## Calculated degree of spin polarisation near the Fermi level, density of states near the Fermi level, Fermi velocity and maximum atomic spin moment of crystals of three elements

The table below lists the degree of spin polarisation near the Fermi level, density of states near the Fermi level, Fermi velocity and maximum atomic spin moment of 8 crystals of three elements. All values were calculated with PBE in FLEUR. The crystal structures had been relaxed with PBEsol before these calculations.

```
crystal  structure  degree of spin polarisation (%)  DOS within 0.2 eV of the Fermi level (states/eV per atom)  mean Fermi velocity (×10⁵ m/s)  max. spin moment of an atom (μB)
KPrH2        P-3m1                             67.8                                                        1.6                            1.13                              2.30
GaNi2Ru    Heusler                             44.2                                                        1.4                            1.56                              0.57
Mn2PI         P3m1                             40.4                                                        0.8                            2.25                              3.78
MnGa2Fe     P4/mmm                             63.6                                                        0.8                            2.92                              2.36
FeCo2Pt       Pmmm                             53.7                                                        1.0                            2.98                              2.68
CoNi2Pt       R-3m                             71.1                                                        1.2                            3.14                              1.84
Mn2CdSi     P4/mmm                             37.6                                                        0.5                            3.89                              2.25
CrNiTe2      P-3m1                             35.9                                                        0.6                            3.92                              2.83
```

Crystals with a higher density of states near the Fermi level mostly have a lower Fermi velocity, though this is a tendency and not a strict rule. The trend does not hold for CoNi2Pt and Mn2PI. The density of states near the Fermi level is 1.2 states/eV per atom for CoNi2Pt and 0.8 states/eV per atom for Mn2PI, while the Fermi velocity is 3.14 ×10⁵ m/s and 2.25 ×10⁵ m/s respectively, so the Fermi velocity of CoNi2Pt is higher.